In the table below are the minimum direct gap and density of 7 crystals of two elements. These values were not taken from elsewhere but calculated by us with LAK in VASP 6.6.1.

| crystal | minimum direct gap (eV) | density (g/cm³) |
|---|---|---|
| IrSb3 (Im-3) | 0.300 | 8.76 |
| Na2Pt (P6_3/mmc) | 0.542 | 6.16 |
| CdBr2 (fluorite) | 1.926 | 5.17 |
| SnF2 (P4_12_12) | 4.181 | 4.83 |
| MoO3 (ReO3 type) | 1.451 | 4.31 |
| Si7Sn (Pm) | 0.611 | 2.95 |
| MgS (wurtzite) | 4.588 | 2.07 |

In most cases, the crystals whose density is higher are those whose minimum direct gap is smaller. The comparison between CdBr2 and Si7Sn runs the other way. Although the density of CdBr2 is higher, at 5.17 g/cm³ against 2.95 g/cm³, its minimum direct gap is larger, at 1.926 eV against 0.611 eV.